### Calculated maximum atomic spin moment and volume per atom of crystals of space group P6_3

For 17 crystals of space group P6_3, the maximum atomic spin moment and volume per atom have been calculated with PBE+U, using VASP 6.6.1. The results are collected in the table below. The mean atomic mass listed in the table is not a result of the calculations but follows directly from the chemical formula.

```json
[
  {"crystal": "KLiCoF4", "max. spin moment of an atom (μB)": 2.75, "mean atomic mass (u)": 26, "volume per atom (Å³)": 17.45},
  {"crystal": "Mn3CrSiO7", "max. spin moment of an atom (μB)": 4.51, "mean atomic mass (u)": 30, "volume per atom (Å³)": 11.64},
  {"crystal": "MnFe3SiO7", "max. spin moment of an atom (μB)": 3.74, "mean atomic mass (u)": 30, "volume per atom (Å³)": 11.26},
  {"crystal": "Mn3NiSiO7", "max. spin moment of an atom (μB)": 4.30, "mean atomic mass (u)": 30, "volume per atom (Å³)": 11.06},
  {"crystal": "MnCo3SiO7", "max. spin moment of an atom (μB)": 2.95, "mean atomic mass (u)": 31, "volume per atom (Å³)": 10.71},
  {"crystal": "Co4SiO7", "max. spin moment of an atom (μB)": 2.67, "mean atomic mass (u)": 31, "volume per atom (Å³)": 10.33},
  {"crystal": "Mn4GeO7", "max. spin moment of an atom (μB)": 4.59, "mean atomic mass (u)": 34, "volume per atom (Å³)": 12.12},
  {"crystal": "VI3O9", "max. spin moment of an atom (μB)": 1.87, "mean atomic mass (u)": 44, "volume per atom (Å³)": 15.89},
  {"crystal": "CsFeGeO4", "max. spin moment of an atom (μB)": 4.23, "mean atomic mass (u)": 46, "volume per atom (Å³)": 18.91},
  {"crystal": "La3FeWO9", "max. spin moment of an atom (μB)": 4.24, "mean atomic mass (u)": 57, "volume per atom (Å³)": 15.20},
  {"crystal": "Gd3WBO9", "max. spin moment of an atom (μB)": 6.84, "mean atomic mass (u)": 58, "volume per atom (Å³)": 12.84},
  {"crystal": "Gd3CrBeS7", "max. spin moment of an atom (μB)": 6.86, "mean atomic mass (u)": 63, "volume per atom (Å³)": 20.47},
  {"crystal": "LiGd3GeS7", "max. spin moment of an atom (μB)": 6.86, "mean atomic mass (u)": 65, "volume per atom (Å³)": 21.00},
  {"crystal": "Gd3CuSiS7", "max. spin moment of an atom (μB)": 6.86, "mean atomic mass (u)": 66, "volume per atom (Å³)": 20.79},
  {"crystal": "Gd3ZnGaS7", "max. spin moment of an atom (μB)": 6.86, "mean atomic mass (u)": 69, "volume per atom (Å³)": 21.85},
  {"crystal": "Gd3CuGeS7", "max. spin moment of an atom (μB)": 6.86, "mean atomic mass (u)": 69, "volume per atom (Å³)": 21.13},
  {"crystal": "Gd3CuSnS7", "max. spin moment of an atom (μB)": 6.86, "mean atomic mass (u)": 73, "volume per atom (Å³)": 22.12}
]
```

Of the crystals in the table, Gd3CuSnS7 has the largest volume per atom, at 22.12 Å³, and Co4SiO7 the smallest, at 10.33 Å³. A larger volume per atom is, for the most part, accompanied by a higher mean atomic mass. KLiCoF4 and MnCo3SiO7 form an exception: the larger volume per atom belongs to KLiCoF4 (17.45 Å³, compared with 10.71 Å³), whereas its mean atomic mass (26 u) is lower than that of MnCo3SiO7 (31 u). A further exception is found for Mn3CrSiO7 and Co4SiO7. The volume per atom of Mn3CrSiO7 is larger (11.64 Å³ against 10.33 Å³), yet its mean atomic mass is lower than that of Co4SiO7 (30 u against 31 u). Along Gd3CuSiS7 20.79 Å³, Gd3CuGeS7 21.13 Å³, Gd3CuSnS7 22.12 Å³, where a single element descends its group, each step brings an increase in the volume per atom. Averaged over the 6 crystals that contain sulfur, the volume per atom is 21.23 Å³. For the remaining crystals the mean is 13.40 Å³.